**Calculated gap between filled and empty levels and defect formation energy of point defects in crystals that contain hafnium**

Calculations with CP2K 2026.2 at the PBEsol level yielded the gap between filled and empty levels and defect formation energy reported below for 11 point defects in crystals that contain hafnium.

| crystal | crystal structure | defect | gap between filled and empty levels (eV) | defect formation energy (eV) |
|---|---|---|---|---|
| K2HfSb2S6 | P-3 | S interstitial, cell of 34 atoms | 1.42 | 0.801 |
| ZrHfO4 | P-4m2 | Hf vacancy, cell of 23 atoms | 0.21 | 16.894 |
| ZrHfTe2Se2 | P2/m | Zr vacancy, cell of 23 atoms | 0.00 | 5.159 |
| HfSiSe | Pmmn | Se-on-Hf antisite, −1% biaxial strain in the (100) plane, cell of 24 atoms | 0.00 | 4.354 |
| HfWO5 | Pmc2_1 | Li interstitial, cell of 29 atoms | 0.00 | -0.633 |
| Hf2SiGeO8 | I-4 | Ge-on-Hf antisite (site 2 of 2), cell of 24 atoms | 1.75 | 8.572 |
| HfO2 | P4_2/nmc | Hf interstitial, cell of 49 atoms | 0.98 | 15.453 |
| HfSiC2 | R3m | Hf vacancy, cell of 27 atoms | 0.00 | 7.729 |
| HfSnO4 | Cmmm | O vacancy (next to 2 Hf and 1 Sn), cell of 23 atoms | 2.10 | 4.313 |
| HfSiO4 | Cmmm | O vacancy (next to 1 Hf and 2 Si), cell of 23 atoms | 0.47 | 5.682 |
| HfSi4GeN8 | I-4 | H interstitial, cell of 29 atoms | 0.00 | 0.991 |

No systematic connection between the defect formation energy and the gap between filled and empty levels is apparent in these data. A similar defect formation energy, 4.354 eV for the Se-on-Hf antisite in HfSiSe and 4.313 eV for the O vacancy in HfSnO4, does not imply a similar gap between filled and empty levels: the values are 0.00 eV and 2.10 eV. The defect formation energy ranges from -0.633 eV for the Li interstitial in HfWO5 to 16.894 eV for the Hf vacancy in ZrHfO4.

Energies of the neutral defects are given relative to the pure elements, with which the atoms are exchanged.